For 14 point defects in crystals that contain sulfur, the table gives maximum shift of a host atom and gap between filled and empty levels as calculated with LDA in CP2K.

| crystal | crystal structure | defect | max. shift of a host atom (Å) | gap between filled and empty levels (eV) |
|---|---|---|---|---|
| GeSn2Se5S | Cm | Se-on-Ge antisite, cell of 36 atoms | 0.105 | 0.21 |
| ZnHg2Te2S | Imm2 | Zn vacancy, cell of 29 atoms | 0.351 | 0.00 |
| Sb4Se3S3 | Pm | S interstitial, cell of 41 atoms | 0.999 | 0.73 |
| Cd4SeS3 | P3m1 | Se-on-S antisite (site 2 of 3), cell of 32 atoms | 0.097 | 0.62 |
| In2Cu2SeS3 | C2 | Se-on-S antisite (site 2 of 2), cell of 32 atoms | 0.157 | 0.03 |
| Ge3TeSeS | P3m1 | Ge-on-S antisite, cell of 24 atoms | 0.079 | 0.00 |
| Pb6Te2Se3S | P3m1 | Cu interstitial, cell of 49 atoms | 0.413 | 0.00 |
| MoSeS | P-6m2 | S-on-Se antisite, cell of 24 atoms | 0.024 | 0.65 |
| Cu2ZnSnS4 | I-42m | Zn-on-Cu antisite, cell of 32 atoms | 0.054 | 0.00 |
| Hg2SeS | P-4m2 | Hg vacancy, cell of 31 atoms | 0.360 | 0.00 |
| FeS2 | Pnnm | S vacancy, cell of 23 atoms | 0.203 | 0.00 |
| Zn3SeS2 | P3m1 | Se vacancy (site 2 of 2), cell of 35 atoms | 0.584 | 1.35 |
| Ge2TeS | Pm | S vacancy, +0.8% biaxial strain in the (001) plane, cell of 31 atoms | 1.677 | 0.00 |
| TiSnSeS3 | P3m1 | S-on-Sn antisite, cell of 24 atoms | 0.107 | 0.04 |

With 1.677 Å, the S vacancy in Ge2TeS has the largest maximum shift of a host atom in the table, while the S-on-Se antisite in MoSeS has the smallest, 0.024 Å. No clear link between the maximum shift of a host atom and the gap between filled and empty levels can be seen here.